### Crystals of space group P3m1: Young's modulus and elastic constant C33

The table lists the Young's modulus and elastic constant C33 of 13 crystals of space group P3m1, calculated with SevenNet-l3i5 in SevenNet 0.13.0.

```
crystal	Young's modulus (GPa)	C33 (GPa)
GaAuPdSn	23.76	125
Mn2HgTe2Se	31.05	68
Cd6TeSe2S3	37.81	76
MgCd2S3	43.13	82
BeCu3O4	71.16	320
Si11Pb	83.00	101
Ti2Co2NiSi4	91.11	153
Al7Co4Rh3	124.23	258
SiC	126.74	237
AlCoCuIr	179.97	289
Si5GeSnC5	196.12	312
HfWC	226.26	366
Zr2HfCN2	327.84	383
```

Where the Young's modulus is higher, the elastic constant C33 is mostly higher too. Although SiC has a higher Young's modulus than BeCu3O4 (126.74 GPa and 71.16 GPa), its elastic constant C33 of 237 GPa is lower than the 320 GPa of BeCu3O4.

The highest and lowest values of the Young's modulus are those of Zr2HfCN2 (327.84 GPa) and GaAuPdSn (23.76 GPa). The 4 crystals that contain carbon have a mean Young's modulus of 219.24 GPa, the others a mean of 76.14 GPa.

It cannot be inferred from these calculations that all of the crystals are obtainable in practice, and some have so far been proposed only theoretically.